Computed maximum zone-centre phonon frequency without LO shift and formation energy of crystals that contain tellurium

Calculations with PBE in GPAW were carried out for 11 crystals that contain tellurium. The table lists the resulting maximum zone-centre phonon frequency without LO shift and formation energy.

\begin{tabular}{lrrr}
\hline
crystal & structure & max. phonon at Γ, no LO shift (cm⁻¹) & formation energy (eV/atom) \\
\hline
CdHgTeSe & P3m1 & 149.86 & -0.37 \\
Cd2HgTe2Se & P3m1 & 155.89 & -0.40 \\
HgPbTeS & P3m1 & 177.09 & -0.18 \\
Zn2Pb2TeSe3 & Fmm2 & 185.47 & -0.42 \\
ZnCd2Te2Se & P3m1 & 200.31 & -0.51 \\
Sc2GeTe4 & I-4m2 & 212.30 & -0.81 \\
AlCuTe2 & R-3m & 257.14 & -0.15 \\
In2TeS & Pmn2\_1 & 291.59 & -0.37 \\
Zn2Cd2TeS3 & P3m1 & 313.12 & -0.59 \\
Lu3CuTe2S3 & P-62m & 351.38 & -1.08 \\
SrLi4TeC & R3m & 485.51 & -0.20 \\
\hline
\end{tabular}

Across these crystals, the maximum zone-centre phonon frequency without LO shift gave no useful indication of the formation energy.